**Band gap, electron affinity and ionisation energy in films with (10-10) faces**

The table holds calculated band gap, electron affinity and ionisation energy. It covers 11 films with (10-10) faces. The calculations used PBE0@PBE in GPAW. The crystal structures were relaxed beforehand with a different method, PBEsol.

| crystal | crystal structure | film | band gap (eV) | electron affinity (eV) | ionisation energy (eV) |
|---|---|---|---|---|---|
| Sr2MgH6(10-10) | P-3m1 | 18.7 Å | 3.150 | 0.7 | 3.85 |
| YF3(10-10) | P-3m1 | 17.0 Å | 10.204 | 1.0 | 11.17 |
| BaCl2(10-10) | P-62m | 20.7 Å | 6.722 | 1.5 | 8.22 |
| SiC(10-10) | P6_3mc | 10.7 Å, H-capped | 4.228 | 1.7 | 5.97 |
| NaSrAs(10-10) | P-62m | 13.5 Å | 1.692 | 1.9 | 3.56 |
| MgZnO2(10-10) | R-3m | 4.3 Å | 3.295 | 2.6 | 5.92 |
| GaAs(10-10) | wurtzite | 3.5 Å | 3.140 | 2.9 | 6.03 |
| GaP(10-10) | – | 10 Å, P at the surface | 2.761 | 3.2 | 6.00 |
| AlSb(10-10) | wurtzite | 15.0 Å | 2.192 | 3.3 | 5.49 |
| GaN(10-10) | – | 8 Å, Ga at the surface | 3.557 | 3.4 | 6.91 |
| GaSb(10-10) | – | 8 Å, Sb at the surface | 1.739 | 3.4 | 5.16 |

The band gap is largest for YF3(10-10), 10.204 eV, and smallest for NaSrAs(10-10), 1.692 eV. The band gap and the ionisation energy tend to rise together. A larger band gap usually comes with a higher ionisation energy. An exception: Sr2MgH6(10-10) has a larger band gap than GaP(10-10) (3.150 eV against 2.761 eV). Its ionisation energy is lower all the same (3.85 eV against 6.00 eV).